# Computed formation energy, band gap and effective hole mass for a set of crystals of space group Cm

This entry collects the formation energy, band gap and effective hole mass of 14 crystals of space group Cm. The values are results of PBE calculations performed with GPAW. The column of mean atomic mass is derived from the chemical formulae rather than from the calculations.

```
crystal         mean atomic mass (u)  formation energy (eV/atom)  band gap (eV)  hole mass (mₑ)
Cd5Pb3Te8                      137.8                       -0.36            1.0           0.793
MgSn2Pb2Te2Se3                 116.8                       -0.52            0.4           0.142
Cs4Sb3As2P                     107.8                       -0.42            0.4           0.542
Cs4TeSe5                       105.4                       -0.85            0.8           2.284
Cd6Te3Se2S                     103.9                       -0.53            0.3           0.141
Cs4Sb3P3                        99.0                       -0.42            0.5           0.582
K8Ag2Au2BiSb3                   93.5                       -0.46            1.1           1.208
ZnCdSeS                         72.2                       -0.69            1.0           0.295
Mg3ZnCd2Se3S3                   58.0                       -0.99            1.6           0.415
Si7Ge8Sn                        56.0                        0.05            0.4           0.117
Mg3Zn2CdSe3S3                   54.1                       -1.00            1.7           0.441
Cd4B3SbO10                      42.4                       -1.65            1.8           2.482
Si11Ge                          31.8                        0.01            0.6           0.207
KScZn2F8                        30.6                       -2.84            4.2           5.942
```

Crystals with a larger effective hole mass tend, on the whole, to have a larger band gap as well. Compare Cs4TeSe5 and Mg3Zn2CdSe3S3: the effective hole mass is larger for Cs4TeSe5 (2.284 mₑ against 0.441 mₑ), whereas the band gap of Cs4TeSe5 is smaller (0.8 eV against 1.7 eV). This does not follow the tendency. A further exception is found in Cs4Sb3P3 and ZnCdSeS: Cs4Sb3P3 has the larger effective hole mass (0.582 mₑ against 0.295 mₑ), yet its band gap (0.5 eV) is smaller than that of ZnCdSeS (1.0 eV). Of the crystals in the table, KScZn2F8 has the largest effective hole mass, at 5.942 mₑ, and Si7Ge8Sn the smallest, at 0.117 mₑ. With PBE, calculated band gaps generally fall below those found by measurement.